The table lists 10 point defects in crystals that contain silicon with their density of states near the Fermi level, change in volume per atom and distance to the site's neighbours. We calculated these values with r2SCAN, using the unnamed code.

```
crystal     crystal structure                                              defect  DOS within 0.4 eV of the Fermi level (states/eV per atom)  change in volume (%)  mean distance to neighbours (Å)
Nb5Si3               P6_3/mcm                                              10% Hf                                                       0.70                 1.218                             2.69
Ti4Si3Ge                 Fmmm                                            16.7% As                                                       0.55                 3.233                             2.87
BaSi2               CdI2 type                                            16.7% Ta                                                       0.43                −1.457                             2.75
TiSi                     Pnma                          Sn-doped, cell of 32 atoms                                                       0.39                 2.306                             2.70
TiSi2                    Fddd                          In-doped, cell of 36 atoms                                                       0.37                 2.260                             2.76
ZrHfTi2Si8                 Cm                           V-doped, cell of 24 atoms                                                       0.32                −1.135                             2.64
CaSi2                    R-3m  12.5% Sb, −1.2% biaxial strain in the (0001) plane                                                       0.30                 2.046                             2.58
ZrTi3Si8                 Amm2                                            6.25% Ge                                                       0.27                 0.903                             2.54
HfTiSi4                  C2/m                                            6.25% Al                                                       0.23                 0.421                             2.69
Si9C                      R3m                           B-doped, cell of 40 atoms                                                       0.08                 0.306                             2.00
```

Crystals with a larger distance to the site's neighbours tend to have a higher density of states near the Fermi level. The trend is not strict. Compare In-doped TiSi2 with Nb5Si3 with 10% Hf. The distance to the site's neighbours is larger for In-doped TiSi2 (2.76 Å against 2.69 Å). The density of states near the Fermi level is lower for In-doped TiSi2 (0.37 states/eV per atom against 0.70 states/eV per atom).